# Crystals of space group Imm2 that contain platinum: densities of states near the Fermi level

This exercise uses 6 crystals of space group Imm2 that contain platinum. Their densities of states near the Fermi level come from calculations with r2SCAN in VASP 6.6.1. Before these calculations, the structures had been relaxed with PBE. Note the mean atomic mass column. It is taken from the formula, not from the calculations.

| crystal | mean atomic mass (u) | DOS within 0.2 eV of the Fermi level (states/eV per atom) |
|---|---|---|
| La2AlPtPb2 | 152.4 | 0.6 |
| La2AlPtSn2 | 122.9 | 0.6 |
| Al2CoPt2 | 100.6 | 0.6 |
| AlCuPt | 95.2 | 0.3 |
| La2AlPtSi2 | 92.7 | 0.5 |
| CoPtRuSi6 | 58.2 | 0.4 |

Crystals with a higher density of states near the Fermi level mostly have a higher mean atomic mass as well. Compare La2AlPtSi2 and AlCuPt. The density of states near the Fermi level is higher for La2AlPtSi2, 0.5 states/eV per atom against 0.3 states/eV per atom. Still, the mean atomic mass of La2AlPtSi2 is lower, 92.7 u against 95.2 u. Now group the crystals. Those that contain lanthanum number 3. Their density of states near the Fermi level averages 0.6 states/eV per atom, against 0.4 states/eV per atom for the others.